The following table gives maximum atomic spin moment and gap between filled and empty levels for 7 point defects in crystals that contain cadmium. The values were obtained with HSE06, as implemented in VASP. Before these calculations, all structures had been relaxed with r2SCAN.

<table>
<tr><th>crystal</th><th>crystal structure</th><th>defect</th><th>max. spin moment of an atom (μB)</th><th>gap between filled and empty levels (eV)</th></tr>
<tr><td>CdHClO</td><td>P6_3mc</td><td>P-doped, cell of 32 atoms</td><td>0.33</td><td>0.00</td></tr>
<tr><td>CdSe</td><td>wurtzite</td><td>12.5% Ti</td><td>1.60</td><td>0.41</td></tr>
<tr><td>CdCu2SiTe4</td><td>I-42m</td><td>Br-doped, cell of 32 atoms</td><td>0.22</td><td>0.75</td></tr>
<tr><td>CdAg2SiS4</td><td>Pmn2_1</td><td>As-doped, cell of 32 atoms</td><td>0.31</td><td>0.95</td></tr>
<tr><td>CdBr2</td><td>–</td><td>Au-doped, sheet, cell of 36 atoms</td><td>0.40</td><td>1.55</td></tr>
<tr><td>ZnCdO2</td><td>Cm</td><td>25% Cu</td><td>0.76</td><td>1.55</td></tr>
<tr><td>Mg3CdO4</td><td>P-4m2</td><td>Cu-doped, cell of 32 atoms</td><td>0.76</td><td>2.92</td></tr>
</table>

Cu-doped Mg3CdO4 shows the largest gap between filled and empty levels in the table, 2.92 eV, while P-doped CdHClO shows the smallest, 0.00 eV. For these crystals, the gap between filled and empty levels and the maximum atomic spin moment appear unrelated.